Here 14 crystals of four elements are listed with density, formation energy and volume per atom. These values were calculated in Quantum ESPRESSO with PBEsol. The mean atomic mass is taken from the formula, not from the calculations.

```
crystal,structure,density (g/cm³),mean atomic mass (u),formation energy (eV/atom),volume per atom (Å³)
YSc2AlN4,P4/mmm,4.73,33,-1.72,11.48
Y2GaInO6,R3,5.99,46,-2.64,12.70
Hf2SiGeO8,P-1,7.84,49,-2.83,10.34
Re2WMoO12,P4mm,6.52,53,-1.91,13.44
SrGaCuP2,I-4m2,5.05,57,-0.58,18.59
LiCuPbN2,P-4m2,7.98,61,0.51,12.72
Ba2YTaO6,Fm-3m,7.12,64,-3.27,14.93
SrHf2SnO6,P4/mmm,7.99,66,-2.95,13.71
GaCd2AuO4,Aem2,7.78,69,-0.92,14.83
Al3NiPtRu,P4mm,9.24,73,-0.79,13.05
MgZnTeSe,Pmm2,4.52,74,-0.74,27.20
Zn3Hg2TeS4,R3m,6.14,85,-0.46,23.08
NiCuPtMo9,P4mm,11.31,98,0.06,14.44
GeBiAsTe4,I-4m2,6.96,124,0.03,29.55
```

The table shows a tendency. As the volume per atom grows, the mean atomic mass mostly grows as well. Compare SrGaCuP2 with Al3NiPtRu. The volume per atom of SrGaCuP2 is larger: 18.59 Å³ against 13.05 Å³. The mean atomic mass of SrGaCuP2 is lower: 57 u against 73 u. At 29.55 Å³, GeBiAsTe4 has the largest volume per atom in the table. At the other end stands Hf2SiGeO8, with 10.34 Å³.